Computed values for crystals that contain titanium: minimum optical phonon frequency and formation energy

For 11 crystals that contain titanium, the minimum optical phonon frequency and formation energy were calculated with PBE, using CP2K, and are collected in the table below.

| crystal | min. optical phonon at Γ (cm⁻¹) | formation energy (eV/atom) |
|---|---|---|
| Sr2TiSnO6 (I4/m) | −45.3 | −2.61 |
| TiTaC (P3m1) | 166.0 | −0.66 |
| TiTaAlW (F-43m) | 131.0 | −0.11 |
| TiO2 (rutile) | −101.6 | −3.01 |
| TiTaSi2 (Pmmm) | −53.2 | −0.40 |
| HfTiO4 (I-4m2) | −135.1 | −3.31 |
| TiPbSO2 (P4/mmm) | −340.4 | −1.72 |
| TiSi2 (Immm) | 200.8 | −0.36 |
| TiRu2Mo (P4/mmm) | 127.0 | −0.27 |
| HfTiSi2 (Pmmm) | 42.9 | −0.48 |
| SrCaTi2O6 (I-42m) | −141.2 | −3.14 |

Crystals with a higher formation energy tend to have a higher minimum optical phonon frequency as well, though not without exception. Not every pair follows the tendency. TiTaAlW has the higher formation energy (−0.11 eV/atom, compared with −0.36 eV/atom for TiSi2), yet its minimum optical phonon frequency is lower (131.0 cm⁻¹, compared with 200.8 cm⁻¹).

When the table lists a phonon frequency below zero, that frequency is in fact imaginary, which tells us that the structure is not stable in this form.